Calculated volume per atom and density of states near the Fermi level of crystals that contain selenium

The table summarizes r2SCAN+D3(BJ) results from VASP 6.6.1 for the volume per atom and density of states near the Fermi level of 7 crystals that contain selenium. The mean atomic mass in the table requires no calculation, since it follows from the formula.

```
crystal            mean atomic mass (u)  volume per atom (Å³)  DOS within 0.2 eV of the Fermi level (states/eV per atom)
Cu2SeCl2 (Pmmm)                    55.4                22.978                                                      0.755
Ge3Se4S2 (P-3m1)                   66.4                21.731                                                      0.130
CuSe (Pmmn)                        71.3                17.864                                                      0.442
GeTeSe (P3m1)                      93.1                25.499                                                      0.496
HfWSe3S (P3m1)                    105.2                21.898                                                      0.203
SnTeSe (P6_3mc)                   108.4                27.725                                                      0.502
VPt2Te3Se3 (P3m1)                 117.9                22.891                                                      0.393
```

The highest density of states near the Fermi level in the table belongs to Cu2SeCl2 (0.755 states/eV per atom), and the lowest to Ge3Se4S2 (0.130 states/eV per atom). Looking down the table, the crystals with a higher density of states near the Fermi level mostly show a larger volume per atom as well. Still, there are departures from the trend, such as CuSe and HfWSe3S. Here CuSe has the higher density of states near the Fermi level, at 0.442 states/eV per atom against 0.203 states/eV per atom, while its volume per atom is smaller, at 17.864 Å³ against 21.898 Å³.